# Sheets that contain selenium and their minimum direct gap, electron affinity and ionisation energy

So what's in the table: 20 sheets that contain selenium, with minimum direct gap, electron affinity and ionisation energy for each, worked out using LAK in VASP 6.6.1. All structures had already been relaxed with PBE+D3(BJ) before these calculations.

```
crystal	form	minimum direct gap (eV)	electron affinity (eV)	ionisation energy (eV)
Bi2Te2Se	3 layers	0.696	4.3	4.95
ZrSn3Se8	2 layers	0.816	5.6	6.37
GeSeS	2 layers	0.993	5.8	6.15
ZrHfSe2S2	2 layers	1.047	5.1	6.14
Bi2TeSe2	turned 180°, Se over Te	1.289	4.4	5.71
GeSn2Se6	single layer	1.340	5.2	6.18
SnSeS	3 layers	1.426	5.1	6.48
Hf2SnSe3S3	2 layers	1.453	5.4	6.30
WMoSe4	2 layers	1.507	3.8	5.17
SnSe2	2 layers	1.522	5.1	6.32
MoSe2	5 layers	1.625	4.1	5.08
ZrSeS	4 layers	1.639	5.2	6.15
Mo2SeS3	2 layers	1.703	4.5	5.88
Ga2TeSe	2 layers	1.806	4.0	5.63
WSe2	single layer	1.874	3.4	5.19
HfSe2	single layer	1.977	4.8	5.87
InSe	4 layers	1.986	3.8	5.71
HfSeS	single layer	2.142	4.9	6.12
In2SeS	2 layers	2.242	3.6	5.87
GaSe	parallel, Se over Se	2.517	3.4	5.89
```

The range of ionisation energy runs from 4.95 eV for Bi2Te2Se up to 6.48 eV for SnSeS. There's a general trend here: the higher the ionisation energy, the larger the electron affinity, more or less. GaSe and Bi2Te2Se don't follow the trend. The ionisation energy of GaSe is 5.89 eV, that of Bi2Te2Se 4.95 eV, yet GaSe has the smaller electron affinity: 3.4 eV against 4.3 eV. The 5 crystals that contain tin have a mean ionisation energy of 6.33 eV, the rest 5.70 eV.